The table below lists the outward shift of the neighbours and maximum gap near the Fermi level of 9 point defects in crystals that contain arsenic, all calculated with r2SCAN in VASP.

```
crystal      crystal structure                                                      defect  mean outward shift of neighbours (Å)  max. gap near the Fermi level (eV)
AlIn4As3P2                 R3m  Al-on-P antisite (next to 1 Al and 3 In), cell of 30 atoms                                 0.076                                0.27
Al3GaSbAs3                 R3m                         As-on-Al antisite, cell of 32 atoms                                 0.125                                0.36
Al2GaIn3As6               P3m1                  Al vacancy (site 2 of 2), cell of 35 atoms                                -0.569                                0.40
AlIn4As4P                   Cm                  As vacancy (site 4 of 4), cell of 29 atoms                                -0.203                                0.60
Al3SbAs2                 I-4m2                         Al-on-Sb antisite, cell of 54 atoms                                -0.058                                0.71
BaSrCd4As4               P-3m1           Ba-on-Cd antisite (site 1 of 2), cell of 30 atoms                                 0.232                                0.76
Al3In2As4P                Imm2                  As vacancy (site 2 of 4), cell of 29 atoms                                -0.233                                0.92
Al4SbAs3                  Pmm2                         As-on-Sb antisite, cell of 32 atoms                                -0.144                                1.33
Al3Sb2As                  Imm2                         As-on-Sb antisite, cell of 30 atoms                                -0.149                                1.40
```

Across these entries, the maximum gap near the Fermi level does not follow the outward shift of the neighbours in any recognizable way. At one end of the range stands the Ba-on-Cd antisite in BaSrCd4As4, whose outward shift of the neighbours of 0.232 Å is the largest in the table, and at the other end the Al vacancy in Al2GaIn3As6, with -0.569 Å. The 4 crystals that contain indium have a mean outward shift of the neighbours of -0.232 Å, while the remaining ones average 0.001 Å.